## Density of states near the Fermi level and work function across films that contain hafnium

This memo reports density of states near the Fermi level and work function for 7 films that contain hafnium. All values come from optB88-vdW calculations in CP2K 2026.2. A prior PBE relaxation fixes the structures used here.

| crystal | crystal structure | film | DOS within 0.2 eV of the Fermi level (states/eV per atom) | work function (eV) |
|---|---|---|---|---|
| ZrHf2CN2(10-10) | P-3m1 | 8.4 Å | 0.327 | 4.07 |
| HfTaC2(10-10) | R-3m | 5.6 Å | 0.551 | 4.50 |
| Hf2CuPt(110) | P4/mmm | 9.4 Å | 0.938 | 4.30 |
| ZrHfGe2(100) | Pmmn | 7.9 Å | 0.525 | 4.01 |
| HfTiSi2(010) | P2_1/m | 7.4 Å | 0.591 | 3.93 |
| HfPtSi2(010) | Pmc2_1 | 13.6 Å | 0.571 | 3.68 |
| Hf2Ti2CN3(11-20) | R-3m | 6.3 Å | 0.494 | 3.73 |

These results do not tie the work function to the density of states near the Fermi level in any consistent way. HfTaC2(10-10) tops the table in work function with 4.50 eV. HfPtSi2(010) sits at the bottom with 3.68 eV.